For 11 crystals of two elements, the band gaps were calculated with HSEsol using VASP, and the results are given in the following table. Before these calculations, the structures had been relaxed using PBEsol. No calculation was needed for the mean atomic mass, which was derived from the formula of each crystal.

```json
[
  {"crystal": "MgH2 (rutile)", "mean atomic mass (u)": 8.8, "band gap (eV)": 4.6},
  {"crystal": "CrSi2 (P6_422)", "mean atomic mass (u)": 36.1, "band gap (eV)": 1.4},
  {"crystal": "GaN (wurtzite)", "mean atomic mass (u)": 41.9, "band gap (eV)": 3.2},
  {"crystal": "PrO2 (rutile)", "mean atomic mass (u)": 57.6, "band gap (eV)": 2.9},
  {"crystal": "WO3 (ReO3 type)", "mean atomic mass (u)": 58.0, "band gap (eV)": 1.4},
  {"crystal": "Si2Sn (I4_1/amd)", "mean atomic mass (u)": 58.3, "band gap (eV)": 0.6},
  {"crystal": "InN (WC type)", "mean atomic mass (u)": 64.4, "band gap (eV)": 0.0},
  {"crystal": "CdS (NiAs type)", "mean atomic mass (u)": 72.2, "band gap (eV)": 1.7},
  {"crystal": "SiSn (zinc blende)", "mean atomic mass (u)": 73.4, "band gap (eV)": 1.1},
  {"crystal": "AlSb (Cmcm)", "mean atomic mass (u)": 74.4, "band gap (eV)": 0.0},
  {"crystal": "TeSe (C2)", "mean atomic mass (u)": 103.3, "band gap (eV)": 0.5}
]
```

Crystals with a higher mean atomic mass tended to have a smaller band gap. One exception was PrO2, whose mean atomic mass of 57.6 u was higher than the 36.1 u of CrSi2, while its band gap, 2.9 eV, was larger than that of CrSi2, 1.4 eV. For PrO2 and Si2Sn, the mean atomic mass was close (57.6 u and 58.3 u), whereas the band gap was not: 2.9 eV for PrO2 and 0.6 eV for Si2Sn.